Table of maximum atomic spin moment and gap between filled and empty levels for iridium-doped crystals

For 8 iridium-doped crystals, I computed the maximum atomic spin moment and gap between filled and empty levels with VASP 6.6.1 at the PBEsol level, and the results are collected in the following table.

```
crystal     crystal structure                      defect  max. spin moment of an atom (μB)  gap between filled and empty levels (eV)
ZrO2                 P4_2/nmc  Ir-doped, cell of 48 atoms                               0.7                                      0.40
LuScTa2O8                  P2  Ir-doped, cell of 24 atoms                               1.1                                      0.00
LuYTa2O8                   C2  Ir-doped, cell of 24 atoms                               1.1                                      0.00
BaNi2As2O8                R-3  Ir-doped, cell of 52 atoms                               1.5                                      0.33
SnO2                 P4_2/mnm  Ir-doped, cell of 24 atoms                               0.6                                      0.00
HfSiO4               I4_1/amd  Ir-doped, cell of 48 atoms                               0.6                                      0.19
FeAs2                    Pnnm  Ir-doped, cell of 24 atoms                               0.4                                      0.00
SiO2                   rutile  Ir-doped, cell of 48 atoms                               0.6                                      0.04
```

I find no clear connection between the maximum atomic spin moment and the gap between filled and empty levels of these crystals.